Calculated band gaps for 7 crystals that contain oxygen are given in the table. The calculations used HSE06@PBE as implemented in GPAW. Structural relaxation was carried out separately, with PBEsol, prior to these calculations. The mean atomic mass requires no calculation beyond the formula itself. Some of the crystals considered exist only on paper, and calculations of this type do not indicate which of them can be made.

| crystal | structure | band gap (eV) | mean atomic mass (u) |
|---|---|---|---|
| SrCaO4 | C2/m | 5.2 | 32 |
| Na2TeO4 | Cmcm | 4.0 | 34 |
| YAs3O8 | Cm | 2.5 | 37 |
| Na6BiSbO8 | P2 | 2.9 | 37 |
| Si2SnPbO8 | Pmmm | 2.6 | 43 |
| Li2BiSbO6 | R3 | 3.3 | 44 |
| WGeO5 | Pmma | 2.0 | 48 |

On the whole, the band gap runs against the mean atomic mass: where the mean atomic mass is higher, the band gap is usually smaller. An exception is Li2BiSbO6: its mean atomic mass (44 u) is higher than that of YAs3O8 (37 u), yet its band gap (3.3 eV) is larger than that of YAs3O8 (2.5 eV). The largest band gap in the table belongs to SrCaO4 (5.2 eV), and the smallest to WGeO5 (2.0 eV).